### Crystals that contain sulfur: Debye temperature and Young's modulus

For 10 crystals that contain sulfur, Debye temperature and Young's modulus were computed with PBEsol, using VASP, and are collected below.

```
crystal     structure  elastic Debye temperature (K)  Young's modulus (GPa)
Pb4TeSe2S        C2/m                         201.20                     73
CdPb2S3         P-3m1                         221.55                     70
FeAsS          P2_1/c                         611.73                    309
Ga4Te2Se3S         Cm                         204.81                     42
ScCdSbS           R3m                         150.05                     23
Pb3SeS2          Immm                         220.99                     80
Cd2HgS3          P3m1                         197.34                     47
CdHgS2         P4/mmm                         236.06                     77
Pd3PtS4          Fmmm                         228.54                     65
Hg2TeS            R3m                         141.10                     36
```

Looking down the Young's modulus column, the values run from 23 GPa for ScCdSbS to 309 GPa for FeAsS. Set side by side, Young's modulus and Debye temperature mostly move in the same direction, a higher Young's modulus going with a higher Debye temperature. Not every pair follows the tendency. The Young's modulus of Pb4TeSe2S is higher than that of Pd3PtS4 (73 GPa versus 65 GPa), while its Debye temperature of 201.20 K is lower than the 228.54 K of Pd3PtS4.